Electron affinity, ionisation energy and band gap across films with (110) faces

This screening covered 6 films with (110) faces. Their electron affinity, ionisation energy and band gap were computed with BLYP in VASP 6.6.1 and are collected in the table. All calculations start from structures previously relaxed with PBE.

```
crystal         crystal structure    film  electron affinity (eV)  ionisation energy (eV)  band gap (eV)
YScN2(110)                 P4/mmm  11.8 Å                   2.805                    2.99          0.188
ScBN2(110)                   C2/m   7.8 Å                   2.262                    4.14          1.882
InSb(110)             zinc blende   9.4 Å                   3.711                    4.34          0.627
AlAs(110)             zinc blende   6.1 Å                   4.625                    5.12          0.493
HfPtSe2S2(110)               Imm2  15.8 Å                   5.090                    5.36          0.274
In2Ge2O7(110)                C2/m  15.9 Å                   5.798                    7.26          1.458
```

Of all the crystals in the table, In2Ge2O7(110) has the largest electron affinity (5.798 eV) and ScBN2(110) has the smallest electron affinity (2.262 eV). On the whole, the higher the ionisation energy, the larger the electron affinity. ScBN2(110) goes against the trend when set beside YScN2(110). Its ionisation energy is higher, 4.14 eV against 2.99 eV, while its electron affinity is smaller, 2.262 eV against 2.805 eV.